**Table of electron affinity and band gap for films that contain strontium**

Values of electron affinity and band gap are given for 15 films that contain strontium. All were calculated with PBEsol in SIESTA 5.4.2.

| crystal | crystal structure | film | electron affinity (eV) | band gap (eV) |
|---|---|---|---|---|
| SrF2(311) | fluorite | 5.3 Å | 0.519 | 5.26 |
| SrHfO3(100) | I4/mcm | 5.7 Å | 1.048 | 3.92 |
| BaSrZr2O6(100) | I-42m | 8.7 Å | 1.952 | 3.53 |
| SrMgO2(001) | Pnma | 5.4 Å | 2.390 | 2.83 |
| Sr2MgH5Cl(10-10) | – | 9 Å, Cl at the surface | 1.780 | 2.05 |
| Sr2MgH6(10-10) | – | 9 Å, H at the surface | 0.530 | 2.03 |
| BaSrH4(101) | P4/mmm | 7.1 Å | 1.835 | 1.97 |
| Sr2MgH5Br(10-10) | – | 9 Å, Br at the surface | 2.409 | 1.95 |
| Ba2SrS3(100) | – | 11 Å, Ba at the surface | 1.528 | 1.66 |
| SrCuSb(11-20) | P6_3/mmc | 4.5 Å | 2.462 | 1.21 |
| Ba6Sr5Pb4S15(100) | – | 11 Å, Pb at the surface | 3.504 | 0.99 |
| SrMg2Bi2(11-20) | P-3m1 | 7.2 Å | 3.385 | 0.55 |
| Sr2Si(010) | Pnma | 10.3 Å | 1.405 | 0.50 |
| SrZn2Sb2(10-11) | P-3m1 | 10.4 Å | 3.671 | 0.44 |
| SrCaAl4Si4(11-20) | – | 8 Å, Sr at the surface | 3.025 | 0.28 |

Where the electron affinity is larger, the band gap is mostly smaller. Against the trend, SrMgO2(001), although its electron affinity (2.390 eV) is larger than that of Sr2Si(010) (1.405 eV), has a band gap of 2.83 eV, which is larger than the 0.50 eV of Sr2Si(010). Of all entries, SrZn2Sb2(10-11) has the largest electron affinity, 3.671 eV, and SrF2(311) the smallest electron affinity, 0.519 eV.